Maximum shift of a host atom, outward shift of the neighbours, defect formation energy and maximum gap near the Fermi level of arsenic vacancies

The table lists the maximum shift of a host atom, outward shift of the neighbours, defect formation energy and maximum gap near the Fermi level of 17 arsenic vacancies. All values were calculated with PBE in GPAW 26.7.0.

| crystal | crystal structure | defect | max. shift of a host atom (Å) | mean outward shift of neighbours (Å) | defect formation energy (eV) | max. gap near the Fermi level (eV) |
|---|---|---|---|---|---|---|
| ScAlGa4As6 | Cm | As vacancy (site 4 of 6), cell of 35 atoms | 0.471 | -0.41 | 2.4 | 0.3 |
| Ga3AlAs4 | Pm | As vacancy (site 2 of 4), cell of 31 atoms | 0.554 | -0.20 | 3.2 | 0.3 |
| RuOsAs4 | P2/m | As vacancy (next to 1 As, 2 Os and 1 Ru), cell of 23 atoms | 0.294 | 0.16 | 3.3 | 0.3 |
| Al8As5P3 | Cm | As vacancy (site 1 of 5), cell of 31 atoms | 0.471 | -0.20 | 3.8 | 0.4 |
| Na2LiGaAs2 | Cmce | As vacancy (site 2 of 2), cell of 23 atoms | 0.164 | -0.07 | 2.3 | 0.4 |
| AlGa5As6 | C222 | As vacancy (next to 4 Ga), cell of 23 atoms | 0.510 | -0.10 | 3.0 | 0.4 |
| AlGa4As5 | I-4 | As vacancy (next to 1 Al and 3 Ga), cell of 29 atoms | 0.540 | -0.22 | 3.3 | 0.5 |
| Al3As2P | Cm | As vacancy (site 3 of 4), cell of 35 atoms | 0.505 | -0.26 | 4.0 | 0.6 |
| LiGaAsI | R3m | As vacancy, cell of 27 atoms | 0.690 | 0.02 | 2.7 | 0.7 |
| GaAlAs2 | R3m | As vacancy (next to 3 Al and 1 Ga), cell of 27 atoms | 0.407 | -0.23 | 3.9 | 0.7 |
| AlGaInAs3 | Imm2 | As vacancy (next to 2 Al and 2 In), cell of 29 atoms | 0.570 | -0.21 | 2.8 | 0.7 |
| AlAs | wurtzite | As vacancy, cell of 35 atoms | 0.369 | -0.25 | 3.8 | 0.7 |
| B6As | R-3m | As vacancy, cell of 27 atoms | 0.228 | 0.08 | 5.5 | 0.8 |
| Al4AsP3 | R3m | As vacancy, cell of 31 atoms | 0.170 | -0.17 | 3.8 | 0.8 |
| AlInAs2 | P-4m2 | As vacancy, cell of 31 atoms | 0.558 | -0.12 | 3.1 | 0.8 |
| AlGa2As3 | I-4m2 | As vacancy (next to 4 Ga), +1% biaxial strain in the (001) plane, cell of 29 atoms | 0.530 | -0.10 | 3.3 | 0.8 |
| LiBeAs | P4/nmm | As vacancy, cell of 47 atoms | 0.179 | -0.09 | 3.3 | 0.9 |

Knowing the outward shift of the neighbours of a crystal in this table says little about its maximum shift of a host atom. In the table, 12 crystals contain aluminium. Their mean outward shift of the neighbours is -0.21 Å, compared with 0.02 Å for the rest. The As vacancy in RuOsAs4 has the largest outward shift of the neighbours in the table, at 0.16 Å. The As vacancy in ScAlGa4As6 has the smallest outward shift of the neighbours, at -0.41 Å. These energies are for neutral defects, taking the pure elements as the source and sink of atoms.